Density of states near the Fermi level and Fermi velocity across crystals of three elements

We calculated the density of states near the Fermi level and Fermi velocity of 12 crystals of three elements with PBE, using Quantum ESPRESSO, and collect the values below. All crystals entered the calculations in structures previously relaxed with PBEsol. No calculation was needed for the mean atomic mass, which follows from the formula.

| crystal | structure | DOS within 0.2 eV of the Fermi level (states/eV per atom) | mean atomic mass (u) | mean Fermi velocity (×10⁵ m/s) |
|---|---|---|---|---|
| TaSiGe | I4mm | 0.28 | 93.9 | 7.68 |
| TaNbMo2 | P2/m | 0.65 | 116.4 | 6.16 |
| CaMgSi | P-6m2 | 0.49 | 30.8 | 5.82 |
| Ta2AlGa | Pmmm | 0.39 | 114.7 | 5.72 |
| NiCu2Ag | R-3m | 0.53 | 73.4 | 5.49 |
| CoAgSn2 | P-3m1 | 0.64 | 101.1 | 5.43 |
| VSiGe | I4mm | 0.42 | 50.6 | 4.90 |
| ZrMoN2 | P-6m2 | 0.41 | 53.8 | 4.61 |
| TiAgPd2 | Heusler | 0.99 | 92.1 | 3.47 |
| FeNiSe2 | P-3m1 | 1.07 | 68.1 | 2.56 |
| Ni2BrN | P-4m2 | 0.73 | 52.8 | 2.28 |
| ScNbNi2 | Pm | 0.73 | 63.8 | 2.07 |

The density of states near the Fermi level and the Fermi velocity tend to move in opposite directions. Where the density of states near the Fermi level is higher, the Fermi velocity is mostly lower. Compare TaNbMo2 and ZrMoN2: the density of states near the Fermi level is 0.65 states/eV per atom for TaNbMo2 and 0.41 states/eV per atom for ZrMoN2, while the Fermi velocity is 6.16 ×10⁵ m/s and 4.61 ×10⁵ m/s. Against the tendency, the Fermi velocity of TaNbMo2 is higher. Crystals that contain tantalum (3 in the table) reach a mean Fermi velocity of 6.52 ×10⁵ m/s, compared with 4.07 ×10⁵ m/s for the rest. At the top of the Fermi velocity range stands TaSiGe with 7.68 ×10⁵ m/s. At the bottom stands ScNbNi2 with 2.07 ×10⁵ m/s.